## Calculated distance to the site's neighbours and change in volume per atom of point defects in crystals that contain indium

These are my LDA results from CP2K 2026.2 for 11 point defects in crystals that contain indium, listing the distance to the site's neighbours and change in volume per atom of each.

```json
[
  {"crystal": "In3SbAsP", "crystal structure": "Cm", "defect": "25% S", "mean distance to neighbours (Å)": 2.646, "change in volume (%)": -1.3},
  {"crystal": "GaIn3Te2Se2", "crystal structure": "P3m1", "defect": "25% I", "mean distance to neighbours (Å)": 3.071, "change in volume (%)": -1.4},
  {"crystal": "Ga3In2N5", "crystal structure": "R3m", "defect": "6.67% O", "mean distance to neighbours (Å)": 2.106, "change in volume (%)": 0.3},
  {"crystal": "Al3InO6", "crystal structure": "R3", "defect": "Sn-doped, cell of 40 atoms", "mean distance to neighbours (Å)": 2.043, "change in volume (%)": 3.8},
  {"crystal": "Ga4In3As5P2", "crystal structure": "R3m", "defect": "6.67% Te", "mean distance to neighbours (Å)": 2.739, "change in volume (%)": 1.9},
  {"crystal": "ZnIn2Se4", "crystal structure": "I-4", "defect": "25% Cd, +0.75% biaxial strain in the (001) plane", "mean distance to neighbours (Å)": 2.609, "change in volume (%)": -1.6},
  {"crystal": "Al5InN6", "crystal structure": "Cm", "defect": "Ga-doped, cell of 24 atoms", "mean distance to neighbours (Å)": 1.967, "change in volume (%)": 0.8},
  {"crystal": "InN", "crystal structure": "zinc blende", "defect": "12.5% Zr", "mean distance to neighbours (Å)": 2.074, "change in volume (%)": 0.8},
  {"crystal": "Al3GaIn2Sb6", "crystal structure": "Cm", "defect": "16.7% Te", "mean distance to neighbours (Å)": 2.823, "change in volume (%)": 2.0},
  {"crystal": "InSb", "crystal structure": "I-4m2", "defect": "25% Pb, +1.5% biaxial strain in the (001) plane", "mean distance to neighbours (Å)": 2.928, "change in volume (%)": 3.0},
  {"crystal": "GaInCuAgTe4", "crystal structure": "I-4", "defect": "20% Hg", "mean distance to neighbours (Å)": 2.775, "change in volume (%)": 0.6}
]
```

The distance to the site's neighbours tells you little about the change in volume per atom in this table. I don't see a consistent pattern.